The band gap, surface energy, ionisation energy and electron affinity shown here for 6 films that contain zirconium were not measured but calculated, with LDA as implemented in GPAW.

```
crystal,crystal structure,film,band gap (eV),surface energy (J/m²),ionisation energy (eV),electron affinity (eV)
CaZrO3(11-20),P3m1,7.1 Å,3.52,1.141,4.8,1.3
ZrO2(100),P4_2/nmc,3.6 Å,3.57,1.160,6.4,2.8
ZrHfO4(001),P2_1/c,8.0 Å,3.31,1.733,6.7,3.3
ZrPbS3(010),Pnma,7.4 Å,1.52,0.650,6.1,4.6
Cs2ZrF6(10-10),P-3m1,5.4 Å,6.64,0.256,7.5,0.8
ZrSnS4(110),Imma,7.6 Å,0.85,0.508,6.3,5.5
```

In most cases, a larger electron affinity was accompanied by a smaller band gap. An exception to this tendency was ZrO2(100): its electron affinity was larger than that of CaZrO3(11-20) (2.8 eV against 1.3 eV), yet its band gap was larger (3.57 eV against 3.52 eV). Of the crystals in the table, Cs2ZrF6(10-10) had the largest band gap, at 6.64 eV, and ZrSnS4(110) the smallest, at 0.85 eV.